Computed Young's modulus, formation energy and bulk modulus: crystals that contain vanadium

Using UPET with PET-MAD-S 1.6, we computed Young's modulus, formation energy and bulk modulus for 10 crystals that contain vanadium. The values follow.

| crystal | structure | Young's modulus (GPa) | formation energy (eV/atom) | bulk modulus (GPa) |
|---|---|---|---|---|
| Ti2VC3 | Immm | 400.16 | −0.899 | 238.41 |
| NbVB4 | Immm | 469.83 | −0.755 | 220.56 |
| ScVC2 | R-3m | 407.10 | −0.644 | 225.12 |
| Hf2TiVSi8 | Cm | 227.61 | −0.462 | 135.82 |
| VWCN | P3m1 | 320.28 | −0.442 | 291.26 |
| TiVSi2 | Pmmm | 181.00 | −0.410 | 147.74 |
| NbV2Si6 | C2/m | 327.02 | −0.386 | 166.64 |
| HfTi2VSi4Ge4 | C222 | 230.98 | −0.383 | 128.98 |
| HfTiV4H8 | I-4 | 133.14 | −0.277 | 153.36 |
| NbVGa6 | C2/m | 186.97 | −0.276 | 115.64 |

Where the formation energy is higher, the Young's modulus is usually lower. An exception: NbV2Si6 has the higher formation energy (−0.386 eV/atom against −0.462 eV/atom for Hf2TiVSi8) but a higher Young's modulus (327.02 GPa against 227.61 GPa).

Compared with TiVSi2, HfTi2VSi4Ge4 too has a higher formation energy (−0.383 eV/atom to −0.410 eV/atom) and yet a higher Young's modulus (230.98 GPa to 181.00 GPa). Crystals that contain hafnium (3 in all) average 197.24 GPa in Young's modulus, against 327.48 GPa for the remaining ones. Values of Young's modulus run from 133.14 GPa (HfTiV4H8) up to 469.83 GPa (NbVB4).